The calculations used PW91 in VASP and cover 7 crystals that contain aluminium. For each, the table gives the maximum zone-centre phonon frequency without LO shift, minimum optical phonon frequency and mean nearest-neighbour distance.

| crystal | structure | max. phonon at Γ, no LO shift (cm⁻¹) | min. optical phonon at Γ (cm⁻¹) | mean nearest-neighbour distance (Å) |
|---|---|---|---|---|
| ScAl2GaN4 | P-42m | 690.94 | 206.2 | 1.951 |
| Al2O3 | R3m | 827.50 | 221.4 | 1.882 |
| ScAlN2 | P4/mmm | 619.33 | 137.6 | 2.165 |
| NbMnAlCo | F-43m | 320.88 | 213.1 | 2.574 |
| YAl3 | Fm-3m | 237.99 | 140.7 | 2.975 |
| AlCu2Ru | Heusler | 258.12 | 176.7 | 2.571 |
| AlGaSbAs | P3m1 | 343.44 | 49.1 | 2.549 |

Of all crystals listed, YAl3 has the largest mean nearest-neighbour distance (2.975 Å), while Al2O3 has the smallest mean nearest-neighbour distance (1.882 Å). A larger mean nearest-neighbour distance generally goes with a lower maximum zone-centre phonon frequency without LO shift, although not in every case. NbMnAlCo and AlCu2Ru run against this tendency. NbMnAlCo has the larger mean nearest-neighbour distance of the two (2.574 Å against 2.571 Å), yet its maximum zone-centre phonon frequency without LO shift is higher (320.88 cm⁻¹ against 258.12 cm⁻¹). Not all crystals considered here are necessarily possible to make. Some exist only on paper, and calculations of this kind do not decide the question.